The table below lists the change in volume per atom, maximum atomic spin moment and substitution energy of 12 point defects in crystals that contain strontium, all calculated with PBEsol in the unnamed plane-wave code.

```
crystal,crystal structure,defect,change in volume (%),max. spin moment of an atom (μB),substitution energy (eV)
Sr3V2O8,R-3m,"Rb-doped, cell of 52 atoms",1.20,0.057,5.3
Sr2Ti3O8,C2/m,"In-doped, cell of 26 atoms",3.37,0.134,7.2
SrSO3,P2_1/m,"B-doped, cell of 30 atoms",-0.15,0.152,-0.6
Sr2GeS4,P2_1/m,"Lu-doped, cell of 28 atoms",-2.53,0.163,1.6
Sr2SnO4,Cmce,"Ga-doped, cell of 28 atoms",-1.99,0.176,1.5
SrTiGeO5,P2_1/c,"Ga-doped, cell of 32 atoms",1.13,0.197,1.8
SrGa2Te2Se2,Cccm,"Sb-doped, cell of 28 atoms",0.69,0.274,2.1
Sr5TeSe4,I4/m,"Sb-doped, cell of 40 atoms",1.13,0.435,3.4
SrO2,Cmcm,"Y-doped, cell of 36 atoms",-1.54,0.467,-1.6
SrRuO3,Imma,"F-doped, cell of 30 atoms",0.87,0.861,-0.6
SrTiO3,cubic perovskite,"C-doped, cell of 40 atoms",1.28,0.929,8.9
SrRuTeO6,P312,"F-doped, cell of 27 atoms",1.11,1.086,-0.7
```

- A higher substitution energy tended to go with a larger change in volume per atom in this table.
- Lu-doped Sr2GeS4 and F-doped SrRuTeO6 were one exception. Although Lu-doped Sr2GeS4 had the higher substitution energy (1.6 eV, against -0.7 eV for F-doped SrRuTeO6), its change in volume per atom of -2.53 % was smaller than the 1.11 % of F-doped SrRuTeO6.
- For the 3 crystals that contain titanium, the mean substitution energy came to 6.0 eV. For the remaining crystals it came to 1.2 eV.
- Of the crystals in the table, C-doped SrTiO3 had the highest substitution energy (8.9 eV) and Y-doped SrO2 the lowest substitution energy (-1.6 eV).

All defects were treated as neutral, and the energies refer to atoms exchanged with the pure elements.